This table holds the maximum atomic spin moment and lattice parameter a that I calculated for 14 crystals of space group Pmmm. The calculations were done with LDA in SIESTA 5.4.2.

```
crystal    max. spin moment of an atom (μB)   a (Å)
Fe2PdPt                               2.769  2.6500
CoNiPd2                               1.821  2.6184
Ti2NbVS8                              0.000  3.2555
Ti2NbVSe8                             0.729  3.4288
Ti2NbVO8                              1.130  2.9262
FeCoPtRh                              2.719  3.5861
NbVIr2O8                              0.714  3.0552
TaAlCoRu                              0.273  3.0489
TaCoNiRu                              0.352  3.6250
Fe2Ni3Pt3                             2.918  3.6944
Fe2Ni3Au3                             2.845  3.7132
FeNiPdPt                              3.110  3.5903
CoPdPtW                               0.000  3.7125
Mn2AlCu                               2.204  2.5858
```

Down the group, the maximum atomic spin moment does not move steadily in either direction: Ti2NbVO8 1.130 μB, Ti2NbVS8 0.000 μB, Ti2NbVSe8 0.729 μB. Comparing the lattice parameter a with the maximum atomic spin moment, I find no consistent pattern. For the 5 crystals that contain iron, the maximum atomic spin moment averages 2.872 μB. For all other crystals in the table it averages 0.803 μB.